The table below gives the Young's modulus and bulk modulus of 14 crystals of three elements, calculated with PET-OMat-S in UPET.

```
crystal,Young's modulus (GPa),bulk modulus (GPa)
AlCuPt (half-Heusler),31,131
In3Bi2P (P3m1),41,34
V6BiSb (P-6m2),62,117
SnPb3S4 (Cmmm),68,53
Si6SnPb (R3m),92,65
CoCu2Ag (P3m1),122,132
TiAl2Cu (Pmn2_1),144,111
TaMnC (I-4m2),158,100
FeCo6Pd (Pmm2),225,157
Al3PN2 (Cmc2_1),228,142
ZrHf2N2 (R3m),268,188
Ni3IrRu4 (Fmm2),292,257
WSi3O8 (C2/m),392,269
TaW2N3 (P-62m),421,353
```

Of all entries, In3Bi2P shows the lowest bulk modulus, 34 GPa, while TaW2N3 shows the highest, 353 GPa. Crystals with a higher Young's modulus tend to have a higher bulk modulus as well. One exception is Si6SnPb. Its Young's modulus of 92 GPa is higher than the 31 GPa of AlCuPt, but its bulk modulus, 65 GPa, is lower than that of AlCuPt, 131 GPa. The 3 crystals that contain nitrogen have a mean bulk modulus of 228 GPa, while the others have a mean of 130 GPa.